Using GPAW 26.7.0 with PBE+D3(BJ), we calculated the net spin moment per atom and layer spacing of 6 sheets that contain bromine. The table summarises these values.

| crystal | form | net moment per atom (μB) | layer spacing (Å) |
|---|---|---|---|
| Fe2PBr | 3 layers | 1.2 | 5.7712 |
| VPBr | 4 layers | 0.1 | 5.8803 |
| VAsBr | 2 layers | 0.2 | 6.1540 |
| TiBr3 | 2 layers | 0.2 | 6.2528 |
| NiBrCl | turned 180°, Cl over Br | 0.7 | 6.3837 |
| NiBr2 | turned 180°, Br over Br | 0.7 | 6.6006 |

We find no clear connection between the net spin moment per atom and the layer spacing in these crystals. The largest net spin moment per atom in the table belongs to Fe2PBr (1.2 μB). The smallest net spin moment per atom belongs to VPBr (0.1 μB).